We look at 8 crystals that contain hafnium in this table. The columns hold the shear modulus, refractive index, birefringence and transverse speed of sound. Every value was calculated with VASP using PBEsol.

| crystal | structure | shear modulus (GPa) | long-wavelength refractive index | birefringence, extraordinary less ordinary index | transverse speed of sound (km/s) |
|---|---|---|---|---|---|
| Y4HfTi3O14 | R-3m | 103.97 | 2.37 | -0.08 | 4.25 |
| HfCdO3 | R3c | 76.80 | 2.24 | -0.06 | 2.93 |
| BaCaHf2O6 | P4/mmm | 95.16 | 2.15 | 0.00 | 3.55 |
| BaSrHf2O6 | Fm-3m | 108.99 | 2.14 | 0.00 | 3.69 |
| ZrHfO4 | I4_1/a | 76.01 | 2.32 | -0.12 | 3.00 |
| HfGeO3 | R3m | 48.85 | 2.22 | -0.09 | 2.61 |
| HfTiPb2O6 | P4/mmm | 95.08 | 2.75 | 0.01 | 3.17 |
| Sr2ZrHfO6 | P4/m | 99.63 | 2.14 | 0.02 | 3.89 |

There is a trend here. As the transverse speed of sound goes up, the shear modulus tends to go up too. Expect some exceptions. The trend does not hold for every pair. Compare Y4HfTi3O14 with BaSrHf2O6. The transverse speed of sound of Y4HfTi3O14 is 4.25 km/s, that of BaSrHf2O6 is 3.69 km/s. But the shear modulus of Y4HfTi3O14 is lower, at 103.97 GPa against 108.99 GPa. For Y4HfTi3O14 the transverse speed of sound is 4.25 km/s. No crystal in the table goes above that. For HfGeO3 it is 2.61 km/s, and none goes below.

Keep in mind that not every crystal here has been made. Some exist only on paper, and the calculations cannot tell which.